Given below are formation energy, density of states near the Fermi level and net spin moment per atom of 9 crystals of space group R-3m that contain palladium, as calculated with PBEsol using VASP.

| crystal | formation energy (eV/atom) | DOS within 0.2 eV of the Fermi level (states/eV per atom) | net moment per atom (μB) |
|---|---|---|---|
| CoNi6Pd | 0.1278 | 1.56 | 0.686 |
| Fe2Co3Pd3 | 0.1017 | 1.01 | 1.494 |
| Co3Pd2 | 0.1010 | 0.99 | 1.185 |
| Co2Ni2Pd | 0.0893 | 1.23 | 1.007 |
| Co2NiPd | 0.0792 | 1.21 | 1.045 |
| Ni4Pd | 0.0702 | 1.65 | 0.565 |
| Ni3Pd4 | 0.0592 | 1.64 | 0.496 |
| Li2MgMnPd4 | -0.4278 | 0.25 | 0.557 |
| Zr2FePd3 | -0.4306 | 1.11 | 0.258 |

A tendency is seen: as the net spin moment per atom rises, the formation energy mostly rises with it. Against this trend, the formation energy of Co3Pd2 (0.1010 eV/atom) is lower than that of CoNi6Pd (0.1278 eV/atom), even though the net spin moment per atom of Co3Pd2 (1.185 μB) is larger than that of CoNi6Pd (0.686 μB). At 1.494 μB, the net spin moment per atom of Fe2Co3Pd3 is the largest in the table. The smallest is that of Zr2FePd3, at 0.258 μB. The 5 crystals that contain cobalt have a mean net spin moment per atom of 1.083 μB, the others a mean of 0.469 μB.